**Crystals of space group Amm2: minimum direct gaps**

The minimum direct gaps of 7 crystals of space group Amm2 were calculated with r2SCAN+rVV10 in the unnamed plane-wave code and are gathered in the table that follows. All structures were first relaxed with rVV10, and the properties were then calculated on those geometries. No calculation lies behind the mean atomic mass, which is determined by the composition given in the formula.

| crystal | mean atomic mass (u) | minimum direct gap (eV) |
|---|---|---|
| ScB2N3 | 18 | 1.126 |
| AlBAs2 | 47 | 0.986 |
| Cd2SeS | 84 | 0.982 |
| Ge2SeS | 64 | 1.044 |
| Sn2SeS | 87 | 0.775 |
| AlBN2 | 16 | 3.060 |
| AlBP2 | 25 | 1.085 |

- At 3.060 eV, the minimum direct gap of AlBN2 is the largest listed, whereas that of Sn2SeS, at 0.775 eV, is the smallest.
- As a rule, though with exceptions, a crystal whose mean atomic mass is higher has a smaller minimum direct gap.
- Compare Ge2SeS with AlBAs2. The former has the higher mean atomic mass, 64 u against 47 u, but its minimum direct gap is larger, 1.044 eV against 0.986 eV.
- Separating out the 3 crystals that contain aluminium gives a mean minimum direct gap of 1.710 eV for that group and 0.982 eV for the remainder.
- Going down the group, the minimum direct gap falls without interruption, as the series AlBN2 3.060 eV, AlBP2 1.085 eV, AlBAs2 0.986 eV shows.